Volume per atom and Fermi velocity calculated for crystals that contain nickel

For 10 crystals that contain nickel, we calculated the volume per atom and Fermi velocity with HSE06, using the unnamed code. The results are collected in the table below.

\begin{tabular}{lrr}
\hline
crystal & volume per atom (Å³) & mean Fermi velocity (×10⁵ m/s) \\
\hline
Ni3Si (Cu3Au type) & 10.37 & 1.93 \\
Ni3Ge (Cu3Au type) & 10.99 & 1.89 \\
TiNi3 (Cu3Au type) & 11.33 & 2.93 \\
NiCu2 (I4/mmm) & 11.36 & 7.51 \\
VAlNi2 (Heusler) & 11.83 & 4.13 \\
NbNi2Rh (P4/mmm) & 12.75 & 4.12 \\
ZrAlNi2 (Heusler) & 14.05 & 4.18 \\
NiSn (CsCl type) & 15.79 & 7.66 \\
NiAu2Sn (P4/mmm) & 16.71 & 9.35 \\
NiAuSnSb (P3m1) & 19.73 & 8.95 \\
\hline
\end{tabular}

The largest volume per atom in the table belongs to NiAuSnSb (19.73 Å³), and the smallest to Ni3Si (10.37 Å³). The volume per atom and the Fermi velocity broadly rise together: a larger volume per atom usually goes with a higher Fermi velocity. NbNi2Rh runs against this trend. Its volume per atom is larger than that of NiCu2 (12.75 Å³ against 11.36 Å³), yet its Fermi velocity is lower (4.12 ×10⁵ m/s against 7.51 ×10⁵ m/s).